### Density of states near the Fermi level, distance to the site's neighbours and change in volume per atom across mercury-doped crystals

This entry records density of states near the Fermi level, distance to the site's neighbours and change in volume per atom for 10 mercury-doped crystals. None of the values are measured: each comes from an r2SCAN calculation in the unnamed plane-wave code.

| crystal | crystal structure | defect | DOS within 0.4 eV of the Fermi level (states/eV per atom) | mean distance to neighbours (Å) | change in volume (%) |
|---|---|---|---|---|---|
| Th3In5 | Cmcm | Hg-doped, cell of 32 atoms | 0.503 | 3.2640 | −0.23 |
| Nb3In | Pm-3n | Hg-doped, cell of 32 atoms | 1.237 | 2.9687 | −0.20 |
| In | hcp | Hg-doped, cell of 36 atoms | 0.464 | 3.3281 | −0.17 |
| GaCu6Sn | P-6m2 | Hg-doped, cell of 48 atoms | 0.272 | 2.7413 | 0.95 |
| TiAl2 | I4_1/amd | Hg-doped, cell of 24 atoms | 0.427 | 2.8507 | 1.34 |
| Cu6PtAs | Fm-3m | Hg-doped, cell of 32 atoms | 0.351 | 2.6703 | 1.41 |
| AlCu | C2/m | Hg-doped, cell of 30 atoms | 0.191 | 2.7940 | 1.48 |
| AlAs | rock salt | Hg-doped, cell of 32 atoms | 0.355 | 2.7582 | 1.73 |
| In2CuAu3 | P4mm | Hg-doped, cell of 24 atoms | 0.286 | 2.9470 | 1.88 |
| CaCuP | P6_3/mmc | Hg-doped, cell of 24 atoms | 0.272 | 2.4935 | 3.15 |

- There is a general tendency in the table for a higher density of states near the Fermi level to go with a smaller change in volume per atom, although it does not hold for every pair.
- Compare Hg-doped AlAs and Hg-doped GaCu6Sn. Although Hg-doped AlAs has the higher density of states near the Fermi level (0.355 states/eV per atom, with 0.272 states/eV per atom for Hg-doped GaCu6Sn), its change in volume per atom is larger, at 1.73 % against 0.95 %.
- The density of states near the Fermi level is highest for Hg-doped Nb3In (1.237 states/eV per atom) and lowest for Hg-doped AlCu (0.191 states/eV per atom).
- Of the crystals listed, 5 contain copper. Their mean density of states near the Fermi level is 0.274 states/eV per atom, whilst the others come to 0.597 states/eV per atom.